**Effective hole mass, formation energy, mean nearest-neighbour distance and band gap across a set of crystals that contain indium**

In the unnamed code, with r2SCAN, the effective hole mass, formation energy, mean nearest-neighbour distance and band gap were calculated for 8 crystals that contain indium, and the table reports the results.

\begin{tabular}{lrrrrr}
\hline
crystal & structure & hole mass (mₑ) & formation energy (eV/atom) & mean nearest-neighbour distance (Å) & band gap (eV) \\
\hline
AlIn4BN6 & P3m1 & 0.31 & -0.17 & 1.9393 & 0.384 \\
Al3In3Sb5As & Pmm2 & 0.13 & -0.27 & 2.6798 & 0.784 \\
Ga3InSbAs3 & Cm & 0.06 & -0.37 & 2.4950 & 0.312 \\
Al2In3As5 & Imm2 & 0.15 & -0.48 & 2.5133 & 0.939 \\
Al2GaIn3P6 & P1 & 0.26 & -0.51 & 2.4093 & 1.869 \\
Al4InN5 & R-3m & 0.65 & -1.04 & 2.0653 & 3.609 \\
Sc2AlInN4 & R-3m & 0.65 & -1.34 & 2.1962 & 1.790 \\
LuInO3 & R-3c & 0.84 & -2.67 & 2.0643 & 1.909 \\
\hline
\end{tabular}

- Crystals with a larger band gap mostly have a lower formation energy.
- The tendency does not hold for AlIn4BN6 and Ga3InSbAs3. Of the two, AlIn4BN6 has the larger band gap (0.384 eV against 0.312 eV), while its formation energy is higher: -0.17 eV/atom against -0.37 eV/atom.
- Of the entries, 3 contain arsenic, and their mean band gap is 0.678 eV, compared with 1.912 eV for the remaining crystals.
- Among these crystals, Al4InN5 has the largest band gap, at 3.609 eV, while Ga3InSbAs3 has the smallest, at 0.312 eV.